**Effective hole mass, effective electron mass and band gap across crystals that contain sulfur**

The table lists the effective hole mass, effective electron mass and band gap of 6 crystals that contain sulfur, calculated with rVV10 in VASP 6.6.1. The crystal structures come from an earlier relaxation with r2SCAN.

| crystal | structure | hole mass (mₑ) | electron mass (mₑ) | band gap (eV) |
|---|---|---|---|---|
| Lu2SO2 | Ima2 | 1.77 | 0.43 | 2.138 |
| CdPbSeS | P3m1 | 0.49 | 0.27 | 0.451 |
| LuScAl2S6 | P2_1/c | 0.62 | 1.36 | 0.922 |
| Mg2ZnCdS4 | Cm | 0.46 | 0.19 | 1.934 |
| Zn2SeS | P3m1 | 0.34 | 0.12 | 1.153 |
| Zn3CdSe2S2 | R3m | 0.24 | 0.10 | 1.028 |

In general, where the effective hole mass is larger, the effective electron mass is larger too. Compare Lu2SO2 and LuScAl2S6. The effective hole mass of Lu2SO2 is larger, 1.77 mₑ against 0.62 mₑ, yet its effective electron mass of 0.43 mₑ is smaller than the 1.36 mₑ of LuScAl2S6.